In a series of VASP 6.6.1 calculations with r2SCAN, the maximum gap near the Fermi level, substitution energy and distance to the site's neighbours were determined for 9 point defects in crystals that contain phosphorus, and the table summarizes the outcome.

| crystal | crystal structure | defect | max. gap near the Fermi level (eV) | substitution energy (eV) | mean distance to neighbours (Å) |
|---|---|---|---|---|---|
| Na3P | P6_3/mmc | Ge-doped, cell of 24 atoms | 0.4 | 2.0 | 3.125 |
| YAlAsP | Pmm2 | Te-doped, cell of 32 atoms | 0.9 | 0.4 | 2.883 |
| Al5As3P2 | R3m | Pb-doped, cell of 30 atoms | 0.9 | 2.5 | 2.733 |
| In2AsP | R3m | Mg-doped, cell of 28 atoms | 0.6 | 0.2 | 2.563 |
| GaP | wurtzite | Sn-doped, cell of 36 atoms | 1.4 | 2.1 | 2.528 |
| InP | zinc blende | Hf-doped, cell of 32 atoms | 1.3 | 0.2 | 2.516 |
| AlInP2 | I-42d | Zn-doped, cell of 32 atoms | 2.0 | 1.1 | 2.405 |
| Al2Ga4As3P3 | Pm | Si-doped, cell of 24 atoms | 1.1 | 2.2 | 2.404 |
| Al4GaP5 | Imm2 | Si-doped, cell of 30 atoms | 1.8 | 2.1 | 2.280 |

The calculated maximum gap near the Fermi level reaches its largest value for Zn-doped AlInP2, namely 2.0 eV, and its smallest for Ge-doped Na3P, namely 0.4 eV. As a rule, though not without exceptions, the crystals with a larger distance to the site's neighbours are those with a smaller maximum gap near the Fermi level. One pair that departs from this trend is Sn-doped GaP and Si-doped Al2Ga4As3P3. Although the distance to the site's neighbours of Sn-doped GaP is larger (2.528 Å compared with 2.404 Å), its maximum gap near the Fermi level of 1.4 eV is larger than the 1.1 eV found for Si-doped Al2Ga4As3P3. The defects are neutral, and their energies refer to atoms exchanged with the pure elements.